For 9 sheets that contain strontium I computed the band gap and mean nearest-neighbour distance with PBE in VASP 6.6.1, and the results are collected in the table below.

```
crystal     band gap (eV)  mean nearest-neighbour distance (Å)
SrPSe3                2.2                                2.404
SrO                   2.0                                2.485
SrSn3Pb2O6            1.8                                2.295
Sr2SbPSe6             1.7                                2.532
SrSbSe3               1.3                                2.657
Sr2Sn3PbO6            1.0                                2.307
Sr3SnO4               0.7                                2.322
SrSnO2                0.3                                2.347
Sr2CuI2O2             0.0                                2.589
```

The band gap does not follow the mean nearest-neighbour distance in any clear way in this set. The band gap is largest for SrPSe3, at 2.2 eV, and smallest for Sr2CuI2O2, at 0.0 eV. Taking only the 3 crystals that contain selenium, the average band gap is 1.7 eV, compared with 1.0 eV for those that do not.